### Crystals of two elements: density and volume per atom

The table lists the density and volume per atom of 12 crystals of two elements. All values were calculated with PBE in VASP 6.6.1.

```
crystal     structure  density (g/cm³)  volume per atom (Å³)
GaH3         P6_3/mmc             2.63                 11.46
Cu4Sn3           Cmcm             7.98                 18.14
Be3Hg      Cu3Au type             8.09                 11.68
Zr2Br          P6/mmm             6.25                 23.24
YB6             Pm-3m             3.71                  9.83
RuBr4          P6/mmm             4.79                 29.17
LiSe             Pmmn             3.99                 17.89
WP          CsCl type            12.98                 13.74
Hf4N            Im-3m            13.02                 18.57
HgSe2            R-3m             8.13                 24.42
Ca2P     antifluorite             2.31                 26.69
Ca2O         P4_2/mcm             1.70                 31.27
```

No crystal in the table exceeds the volume per atom of Ca2O, which is 31.27 Å³. None falls below that of YB6, which is 9.83 Å³. A crystal's density gives no clear hint of its volume per atom in this set.

Density is the mean atomic mass divided by the volume per atom. With mass in u and volume in Å³, the quotient is multiplied by 1.6605. The result is in g/cm³. A similar density does not imply a similar volume per atom. Be3Hg has 8.09 g/cm³ and HgSe2 has 8.13 g/cm³. The volumes per atom are 11.68 Å³ and 24.42 Å³.